### Table of density, Young's modulus and transverse speed of sound for crystals that contain oxygen

Below are density, Young's modulus and transverse speed of sound for 14 crystals that contain oxygen. Every value comes from LDA calculations done in VASP 6.6.1.

| crystal | structure | density (g/cm³) | Young's modulus (GPa) | transverse speed of sound (km/s) |
|---|---|---|---|---|
| Mg2SiGeO6 | R3 | 4.50 | 300.46 | 5.158 |
| Mg3ZnO4 | Pm-3m | 4.60 | 297.33 | 5.126 |
| RuO2 | Pa-3 | 8.07 | 439.41 | 4.606 |
| ScTaSi2O8 | I-4m2 | 5.58 | 299.25 | 4.544 |
| NaTaO3 | cubic perovskite | 6.92 | 302.51 | 4.147 |
| MgP2O6 | C2/m | 3.13 | 121.17 | 4.097 |
| BaSrZrSnO6 | F-43m | 6.41 | 248.51 | 3.921 |
| SrMgO2 | R-3m | 4.77 | 166.69 | 3.700 |
| SrZr2PbO6 | Fm-3m | 6.86 | 235.30 | 3.657 |
| Hf4TiSi2SnO16 | P-4m2 | 7.27 | 197.00 | 3.159 |
| ScInCu2O4 | P2/m | 5.69 | 110.43 | 2.653 |
| ZnCdSn2O6 | R3 | 7.17 | 135.93 | 2.638 |
| BaSrO2 | P-6m2 | 6.05 | 108.60 | 2.624 |
| LiInTeO | Pmm2 | 5.49 | 35.54 | 1.547 |

Looking down the Young's modulus column, the values run from 35.54 GPa for LiInTeO to 439.41 GPa for RuO2. There is a general tendency for a higher transverse speed of sound to come with a higher Young's modulus. Compared with NaTaO3, Mg3ZnO4 has a higher transverse speed of sound, 5.126 km/s against 4.147 km/s, and nevertheless a lower Young's modulus, 297.33 GPa against 302.51 GPa. One more exception: MgP2O6 has a higher transverse speed of sound than SrZr2PbO6 (4.097 km/s against 3.657 km/s), and yet its Young's modulus of 121.17 GPa is lower than SrZr2PbO6's 235.30 GPa.